Each of the 18 films with (11-20) faces that contain carbon below is given with its density of states near the Fermi level and work function. These were calculated with LDA in SIESTA. Before these calculations, all crystal structures had been relaxed with PBEsol.

```
crystal           crystal structure                    film  DOS within 0.2 eV of the Fermi level (states/eV per atom)  work function (eV)
HfTiC(11-20)                    R3m                   6.3 Å                                                      0.967                 3.0
NbWC(11-20)                    P3m1                   7.7 Å                                                      0.752                 3.7
ZrWC2(11-20)                  P-6m2                   4.6 Å                                                      0.711                 3.6
Zr2Hf2CN3(11-20)              P-3m1                   6.3 Å                                                      0.648                 3.2
TaNbC(11-20)                   P3m1                   7.8 Å                                                      0.620                 3.4
Zr3W2MoC6(11-20)                  –  9 Å, Mo at the surface                                                      0.589                 3.6
ZrTiC2(11-20)                  R-3m                   4.8 Å                                                      0.530                 3.5
Zr3NbW2C6(11-20)                  –  9 Å, Nb at the surface                                                      0.515                 3.3
VSiC2(11-20)                    R3m                   9.2 Å                                                      0.457                 4.6
Ta2CN(11-20)                   P3m1                   6.5 Å                                                      0.443                 4.1
Ti2CN(11-20)                   R-3m                   4.5 Å                                                      0.427                 3.9
WSiC2(11-20)                   P3m1                   7.7 Å                                                      0.364                 4.8
Si5Ge4C(11-20)                  R3m                   5.6 Å                                                      0.330                 4.8
Hf2Ti2C3N(11-20)               R-3m                   7.9 Å                                                      0.304                 3.7
TaSi2C3(11-20)                 P3m1                   4.7 Å                                                      0.287                 4.7
Ge3C(11-20)                   P-6m2                   5.4 Å                                                      0.275                 4.7
Si3Ge2C(11-20)                 P3m1                   7.3 Å                                                      0.229                 4.8
SiGe2C(11-20)                  P3m1                   3.5 Å                                                      0.128                 4.6
```

Most pairs of crystals follow one pattern. The one with the larger work function has the lower density of states near the Fermi level. Not every pair fits. For NbWC(11-20) the work function is 3.7 eV, for Zr3NbW2C6(11-20) it is 3.3 eV, so NbWC(11-20) has the larger work function. Its density of states near the Fermi level, 0.752 states/eV per atom, is still higher than that of Zr3NbW2C6(11-20), 0.515 states/eV per atom. WSiC2(11-20) and SiGe2C(11-20) break the tendency too. WSiC2(11-20) has the larger work function, 4.8 eV against 4.6 eV. Yet its density of states near the Fermi level is higher: 0.364 states/eV per atom against 0.128 states/eV per atom. The density of states near the Fermi level is highest for HfTiC(11-20) (0.967 states/eV per atom) and lowest for SiGe2C(11-20) (0.128 states/eV per atom). Crystals that contain germanium, 4 of them, have a mean density of states near the Fermi level of 0.241 states/eV per atom. The remaining ones have a mean of 0.544 states/eV per atom.